## Values of mean nearest-neighbour distance, work function and surface energy in a set of films with (11-20) faces that contain carbon

All entries in the table come from PBEsol calculations in VASP 6.6.1 and give the mean nearest-neighbour distance, work function and surface energy of 18 films with (11-20) faces that contain carbon.

| crystal | crystal structure | film | mean nearest-neighbour distance (Å) | work function (eV) | surface energy (J/m²) |
|---|---|---|---|---|---|
| SiC(11-20) | NiAs type | 8.6 Å | 1.92 | 5.4 | 2.9 |
| SiC7(11-20) | P3m1 | 4.0 Å | 1.49 | 5.2 | 2.5 |
| Si3SnC4(11-20) | P3m1 | 4.8 Å | 1.85 | 5.0 | 2.4 |
| Si3C(11-20) | P3m1 | 8.5 Å | 1.98 | 4.8 | 0.8 |
| Al2CO(11-20) | R3m | 4.8 Å | 1.85 | 4.6 | 1.6 |
| VSiC2(11-20) | R3m | 7.7 Å | 1.85 | 4.5 | 2.3 |
| TaSi2C3(11-20) | P3m1 | 7.9 Å | 1.87 | 4.3 | 2.3 |
| HfWCN(11-20) | P3m1 | 7.4 Å | 2.10 | 4.2 | 3.1 |
| TaAlSiC(11-20) | R3m | 9.1 Å | 2.16 | 4.1 | 2.1 |
| SnC(11-20) | R-3m | 7.1 Å | 1.80 | 4.1 | 0.5 |
| V2CO(11-20) | R-3m | 4.4 Å | 1.97 | 4.1 | 2.7 |
| TiTaC2(11-20) | R-3m | 4.6 Å | 2.13 | 4.1 | 4.0 |
| NbVCN(11-20) | P3m1 | 5.8 Å | 1.98 | 4.0 | 2.9 |
| TiMoC(11-20) | P3m1 | 4.5 Å | 2.02 | 3.6 | 3.2 |
| TiNbCN(11-20) | R3m | 7.7 Å | 2.06 | 3.6 | 3.2 |
| ScNbC2(11-20) | R-3m | 6.4 Å | 2.08 | 3.4 | 3.1 |
| Y2MgC2(11-20) | P-6m2 | 5.6 Å | 2.23 | 3.3 | 1.3 |
| La2CCl(11-20) | R-3m | 5.7 Å | 2.57 | 2.5 | 1.1 |

Across the table, a larger work function generally occurs with a smaller mean nearest-neighbour distance. The trend does not hold for Si3C(11-20) and SnC(11-20), among others: Si3C(11-20) has the larger work function of the two (4.8 eV against 4.1 eV) but a larger mean nearest-neighbour distance (1.98 Å against 1.80 Å).